Longitudinal speed of sound and density of crystals of space group I-4m2 from calculation

For 16 crystals of space group I-4m2, the longitudinal speed of sound and density given in the table were obtained from MACE-MPA-0 calculations performed with MACE.

```json
[
  {"crystal": "LuTaSi2O8", "longitudinal speed of sound (km/s)": 7.1, "density (g/cm³)": 6.749},
  {"crystal": "LaNbGe2O8", "longitudinal speed of sound (km/s)": 6.5, "density (g/cm³)": 5.334},
  {"crystal": "GeSnO4", "longitudinal speed of sound (km/s)": 6.4, "density (g/cm³)": 5.600},
  {"crystal": "TiMnN", "longitudinal speed of sound (km/s)": 6.0, "density (g/cm³)": 5.678},
  {"crystal": "Ga2InB2P5", "longitudinal speed of sound (km/s)": 5.8, "density (g/cm³)": 4.060},
  {"crystal": "Al5SbAs4", "longitudinal speed of sound (km/s)": 5.6, "density (g/cm³)": 3.776},
  {"crystal": "CaZn2O3", "longitudinal speed of sound (km/s)": 5.5, "density (g/cm³)": 4.304},
  {"crystal": "Zn2CuO3", "longitudinal speed of sound (km/s)": 5.3, "density (g/cm³)": 5.459},
  {"crystal": "Li2NiAuO4", "longitudinal speed of sound (km/s)": 5.3, "density (g/cm³)": 7.021},
  {"crystal": "LaGdSi4", "longitudinal speed of sound (km/s)": 5.1, "density (g/cm³)": 5.554},
  {"crystal": "Ta2Mo2CN", "longitudinal speed of sound (km/s)": 5.0, "density (g/cm³)": 12.640},
  {"crystal": "Si3GeSn2", "longitudinal speed of sound (km/s)": 5.0, "density (g/cm³)": 4.285},
  {"crystal": "MgAl2Ga", "longitudinal speed of sound (km/s)": 4.9, "density (g/cm³)": 3.440},
  {"crystal": "In3SbP2", "longitudinal speed of sound (km/s)": 4.2, "density (g/cm³)": 4.945},
  {"crystal": "SrTaNiAs2", "longitudinal speed of sound (km/s)": 3.7, "density (g/cm³)": 7.428},
  {"crystal": "In3SbAs2", "longitudinal speed of sound (km/s)": 3.7, "density (g/cm³)": 5.355}
]
```

A similar density, 5.459 g/cm³ for Zn2CuO3 and 5.355 g/cm³ for In3SbAs2, does not imply a similar longitudinal speed of sound: the values are 5.3 km/s and 3.7 km/s. Comparing the density with the longitudinal speed of sound, we find no clear trend in this table.